**Films with (11-20) faces: ionisation energy and minimum direct gap**

The calculations used revPBE as implemented in VASP. They were carried out for 6 films with (11-20) faces. The table gives the resulting ionisation energy and minimum direct gap. Before these calculations, all structures were relaxed with PBE.

```
crystal           crystal structure             film  ionisation energy (eV)  minimum direct gap (eV)
Cd2TeSe(11-20)                 P3m1            9.1 Å                     5.5                      1.5
AlIn2As2P(11-20)               P3m1            4.2 Å                     5.3                      1.9
CdPbTeSe(11-20)                 R3m            8.7 Å                     5.0                      1.9
GaSb(11-20)                wurtzite            8.8 Å                     4.7                      1.2
Si3GeSn2(11-20)                P3m1  6.3 Å, H-capped                     4.7                      1.4
HfAlN2F(11-20)                P-6m2           11.6 Å                     3.9                      0.6
```

Where the ionisation energy is higher, the minimum direct gap is mostly larger too. Cd2TeSe(11-20) does not fit this pattern when set beside CdPbTeSe(11-20). Its ionisation energy is higher, 5.5 eV against 5.0 eV. Its minimum direct gap is smaller, 1.5 eV against 1.9 eV.